### The maximum shift of a host atom, defect formation energy and outward shift of the neighbours of gallium vacancies in crystals that contain arsenic

What follows is a table of 9 gallium vacancies in crystals that contain arsenic, each given with its maximum shift of a host atom, defect formation energy and outward shift of the neighbours. None of these figures was measured: they come from calculations with MACE-MPA-0, carried out in MACE.

```
crystal    crystal structure                                      defect  max. shift of a host atom (Å)  defect formation energy (eV)  mean outward shift of neighbours (Å)
Ga4SbAs3               P-43m                Ga vacancy, cell of 31 atoms                          0.619                          1.55                                -0.297
Ga6SbAs5                  Cm  Ga vacancy (site 6 of 6), cell of 23 atoms                          0.446                          1.92                                -0.265
GaInAs2                 P3m1                Ga vacancy, cell of 35 atoms                          0.335                          2.08                                -0.186
Ga2InAs3                Pmm2  Ga vacancy (site 2 of 3), cell of 23 atoms                          0.394                          2.27                                -0.271
GaInAsN                  R3m                Ga vacancy, cell of 27 atoms                          0.405                          2.53                                 0.150
Ga4AsP3                P-43m                Ga vacancy, cell of 31 atoms                          0.356                          2.62                                -0.180
GaAlAs2                P-4m2                Ga vacancy, cell of 31 atoms                          0.247                          2.78                                -0.247
Ga5As3P2               I-4m2  Ga vacancy (next to 4 P), cell of 29 atoms                          0.124                          3.09                                -0.077
Al2GaAs2P               Imm2                Ga vacancy, cell of 29 atoms                          0.384                          3.30                                -0.206
```

The spread in defect formation energy is bounded by the Ga vacancy in Ga4SbAs3, at 1.55 eV, and the Ga vacancy in Al2GaAs2P, at 3.30 eV. A higher defect formation energy usually goes along with a smaller maximum shift of a host atom, although the pattern is not strict.

The trend fails for the Ga vacancy in GaInAsN against the Ga vacancy in GaInAs2: the Ga vacancy in GaInAsN leads in defect formation energy (2.53 eV against 2.08 eV), but its maximum shift of a host atom is larger (0.405 Å against 0.335 Å). The comparison of the Ga vacancy in Al2GaAs2P with the Ga vacancy in GaAlAs2 yields a further exception. Here the Ga vacancy in Al2GaAs2P shows the higher defect formation energy, 3.30 eV against 2.78 eV for the Ga vacancy in GaAlAs2, and still its maximum shift of a host atom is larger, namely 0.384 Å rather than 0.247 Å. The 3 crystals that contain phosphorus have a mean defect formation energy of 3.00 eV, the others one of 2.19 eV.

The defect energies apply to neutral defects, with atoms exchanged with the pure elements.